We report the maximum zone-centre phonon frequency without LO shift, density and mean nearest-neighbour distance of 15 crystals that contain germanium, calculated at the rigid-ion Morse level with LAMMPS.

| crystal | max. phonon at Γ, no LO shift (cm⁻¹) | density (g/cm³) | mean nearest-neighbour distance (Å) |
|---|---|---|---|
| Si2GeO6 (C222) | 1077.6 | 2.79 | 1.62 |
| ZrSi4GeO12 (C2) | 1060.6 | 3.11 | 1.62 |
| Sc2Ge2O7 (C2/m) | 1053.8 | 4.16 | 1.79 |
| MgGeO3 (I4/mcm) | 1011.0 | 4.93 | 1.93 |
| Li4Zr2SiGeO10 (P-4m2) | 1005.7 | 3.87 | 1.86 |
| Ti2GeO6 (C222) | 1005.7 | 2.64 | 1.74 |
| GeO2 (rutile) | 974.4 | 6.16 | 1.90 |
| SiGe2SnO8 (Cmm2) | 964.7 | 5.97 | 1.86 |
| ZnGe3O7 (C2) | 962.2 | 5.30 | 1.75 |
| Zr3GeO8 (Cmmm) | 960.8 | 5.52 | 1.99 |
| BaSrCaMgGe2O8 (P3m1) | 948.8 | 4.76 | 1.90 |
| SiGeSn2O8 (Pm) | 928.3 | 6.22 | 1.88 |
| Li2GeO3 (Cmc2_1) | 911.9 | 3.39 | 1.79 |
| MgTiGeO5 (Amm2) | 893.1 | 4.17 | 1.86 |
| Mg2GeO4 (I-42d) | 872.8 | 3.56 | 1.80 |

In broad terms, the mean nearest-neighbour distance tends to be larger where the density is higher. One exception is ZnGe3O7 relative to Li4Zr2SiGeO10. The density is 5.30 g/cm³ for ZnGe3O7 and 3.87 g/cm³ for Li4Zr2SiGeO10, but the mean nearest-neighbour distance of ZnGe3O7, 1.75 Å, is smaller than the 1.86 Å of Li4Zr2SiGeO10.